In the table that follows, 13 crystals of space group Immm are listed together with their longitudinal speed of sound and Debye temperature, as calculated with SevenNet-0 in SevenNet. The mean atomic mass given in the table is not a result of the calculations but follows directly from the formula.

<table>
<tr><th>crystal</th><th>longitudinal speed of sound (km/s)</th><th>elastic Debye temperature (K)</th><th>mean atomic mass (u)</th></tr>
<tr><td>Sc4AlN5</td><td>9.3</td><td>773.34</td><td>28</td></tr>
<tr><td>Sc4GaN5</td><td>8.7</td><td>723.64</td><td>32</td></tr>
<tr><td>YSc4N5</td><td>8.5</td><td>682.89</td><td>34</td></tr>
<tr><td>Sc4InN5</td><td>7.9</td><td>634.19</td><td>36</td></tr>
<tr><td>Ti2CrN3</td><td>7.9</td><td>616.15</td><td>32</td></tr>
<tr><td>Ti4WN5</td><td>7.6</td><td>571.94</td><td>45</td></tr>
<tr><td>HfTi2N3</td><td>7.2</td><td>570.01</td><td>53</td></tr>
<tr><td>Hf2TiC3</td><td>6.6</td><td>551.23</td><td>73</td></tr>
<tr><td>TiRu2GeO8</td><td>7.3</td><td>520.43</td><td>38</td></tr>
<tr><td>LaScHf2O7</td><td>5.6</td><td>407.61</td><td>59</td></tr>
<tr><td>Sr2MnO3</td><td>5.2</td><td>389.59</td><td>46</td></tr>
<tr><td>Fe2NiCu2</td><td>5.0</td><td>339.38</td><td>59</td></tr>
<tr><td>SrLa3Bi2</td><td>2.7</td><td>112.08</td><td>154</td></tr>
</table>

At one end of the range lies Sc4AlN5, with a longitudinal speed of sound of 9.3 km/s, and at the other end lies SrLa3Bi2, with a longitudinal speed of sound of 2.7 km/s. A tendency is seen for the Debye temperature to increase with the longitudinal speed of sound: crystals with a higher longitudinal speed of sound mostly show a higher Debye temperature. Comparison of TiRu2GeO8 with HfTi2N3 shows a departure from this pattern. The longitudinal speed of sound of TiRu2GeO8 is higher (7.3 km/s compared with 7.2 km/s), whereas its Debye temperature is lower (520.43 K compared with 570.01 K). In the series Sc4AlN5 9.3 km/s, Sc4GaN5 8.7 km/s, Sc4InN5 7.9 km/s, in which a single element is replaced by the next one down its group, the longitudinal speed of sound falls at each step. The 7 crystals that contain nitrogen have a mean longitudinal speed of sound of 8.2 km/s, while the mean for the remaining crystals is 5.4 km/s.